### A comparison of distance to the site's neighbours, maximum gap near the Fermi level and change in volume per atom across fluorine-doped crystals that contain oxygen

Calculations with PBEsol, performed in VASP, provide the distance to the site's neighbours, maximum gap near the Fermi level and change in volume per atom of the 9 fluorine-doped crystals that contain oxygen gathered in the following table.

```
crystal     crystal structure                                                              defect  mean distance to neighbours (Å)  max. gap near the Fermi level (eV)  change in volume (%)
GeSn3O8                  Immm                                           F-doped, cell of 24 atoms                           2.1978                               0.434                 3.300
Al2O3                     R-3                                           F-doped, cell of 40 atoms                           2.1347                               5.287                 2.441
Zn2Al3InO8                 Cm                                           F-doped, cell of 28 atoms                           2.2358                               1.765                 2.271
MgSiO3                   C2/m                                           F-doped, cell of 30 atoms                           1.8055                               3.364                 0.985
SrHfO3                 I4/mcm                                           F-doped, cell of 30 atoms                           2.1997                               4.168                 0.843
BaZrO3                 I4/mcm                                           F-doped, cell of 30 atoms                           2.2462                               3.161                 0.611
Ba2ZrHfO6              P4/mmm                                           F-doped, cell of 30 atoms                           2.2148                               3.328                 0.555
LaB2ClO4                  P-1                                           F-doped, cell of 32 atoms                           1.4810                               3.379                -0.321
YCuSO                    Pmm2  F-doped, +1.6% biaxial strain in the (001) plane, cell of 32 atoms                           2.6686                               0.201                -0.758
```

On the whole, the distance to the site's neighbours is smaller where the maximum gap near the Fermi level is larger, although the trend is not strict. An example of an exception is provided by F-doped Al2O3 and F-doped LaB2ClO4. The maximum gap near the Fermi level is larger for F-doped Al2O3 (5.287 eV) than for F-doped LaB2ClO4 (3.379 eV), but the distance to the site's neighbours is larger for F-doped Al2O3, at 2.1347 Å against 1.4810 Å. Although the maximum gap near the Fermi level of F-doped Ba2ZrHfO6 (3.328 eV) is close to that of F-doped LaB2ClO4 (3.379 eV), the distance to the site's neighbours is quite different: 2.2148 Å for F-doped Ba2ZrHfO6 against 1.4810 Å for F-doped LaB2ClO4.